The table below lists the calculated distance to the site's neighbours, maximum atomic spin moment, change in volume per atom and maximum gap near the Fermi level of 13 point defects in crystals that contain silicon, obtained with HISS in the unnamed code.

| crystal | crystal structure | defect | mean distance to neighbours (Å) | max. spin moment of an atom (μB) | change in volume (%) | max. gap near the Fermi level (eV) |
|---|---|---|---|---|---|---|
| MgSiO3 | Cmcm | B-doped, cell of 60 atoms | 1.955 | 0.72 | 1.4 | 5.06 |
| CdSiP2 | I-42d | Fe-doped, cell of 40 atoms | 2.449 | 3.57 | -0.8 | 2.15 |
| HfSiO4 | I4_1/amd | 25% V | 2.105 | 0.97 | -3.0 | 4.26 |
| Si | Cmcm | Mo-doped, cell of 36 atoms | 2.457 | 1.66 | 1.3 | 0.99 |
| Si3N4 | P6_3/m | Mn-doped, cell of 42 atoms | 1.819 | 2.57 | 1.0 | 2.45 |
| Y2Si2O7 | P2_1/m | Bi-doped, cell of 44 atoms | 2.050 | 0.24 | 2.0 | 3.59 |
| CdSiSnO5 | C2/c | Ga-doped, cell of 32 atoms | 1.815 | 0.45 | 1.8 | 2.77 |
| CaSiO3 | cubic perovskite | Bi-doped, cell of 40 atoms | 2.028 | 0.26 | 8.9 | 3.44 |
| Mg2SiO4 | P-3m1 | Bi-doped, cell of 42 atoms | 2.065 | 0.30 | 3.7 | 3.00 |
| SiC | P6_3mc | Nb-doped, cell of 32 atoms | 2.035 | 0.46 | 2.8 | 2.71 |
| In2Si2O7 | C2/m | Hg-doped, cell of 33 atoms | 2.274 | 0.31 | 1.0 | 3.44 |
| BaSi2 | Pnma | Mn-doped, cell of 24 atoms | 2.610 | 4.49 | 0.3 | 0.68 |
| SiO2 | I-42d | Br-doped, cell of 24 atoms | 2.395 | 0.09 | 6.5 | 4.12 |

If the rows are compared pairwise, the one with the larger change in volume per atom usually has the smaller maximum atomic spin moment. B-doped MgSiO3 runs against this trend. Its change in volume per atom is larger than that of Hg-doped In2Si2O7 (1.4 % against 1.0 %), yet its maximum atomic spin moment is larger (0.72 μB against 0.31 μB). The maximum atomic spin moment ranges from 0.09 μB for Br-doped SiO2 up to 4.49 μB for Mn-doped BaSi2.